Below are 11 crystals of space group P2 that contain tin. For each, density, band gap and lattice parameter a were computed with PBEsol in VASP.

\begin{tabular}{lrrr}
\hline
crystal & density (g/cm³) & band gap (eV) & a (Å) \\
\hline
SiGeSnS6 & 2.54 & 1.08 & 6.4332 \\
HfSiSnO6 & 3.89 & 3.48 & 5.5984 \\
Si10GeSn5 & 4.06 & 0.00 & 5.7637 \\
Si2GeSnSe8 & 4.09 & 1.18 & 6.1743 \\
HfSiGeSnS8 & 4.64 & 0.00 & 5.7529 \\
Na6WSnO8 & 4.80 & 2.62 & 5.4593 \\
Si2GeSnO8 & 5.70 & 2.84 & 4.3331 \\
HfSiGeSnSe8 & 6.20 & 0.00 & 6.0982 \\
SiSn3O8 & 6.55 & 1.61 & 4.5861 \\
SiGeSnPbO8 & 7.28 & 0.88 & 4.4952 \\
HfSiGeSnO8 & 7.28 & 2.47 & 4.7669 \\
\hline
\end{tabular}

Sort the rows by lattice parameter a, and the density mostly falls. HfSiGeSnSe8 breaks the tendency. With 6.0982 Å, its lattice parameter a is larger than the 5.5984 Å of HfSiSnO6. Its density of 6.20 g/cm³ is higher than the 3.89 g/cm³ of HfSiSnO6. The 6 crystals that contain oxygen have a mean lattice parameter a of 4.8732 Å. The others average 6.0445 Å. Going down a group gives HfSiGeSnO8 4.7669 Å, HfSiGeSnS8 5.7529 Å, HfSiGeSnSe8 6.0982 Å. The lattice parameter a goes up every time.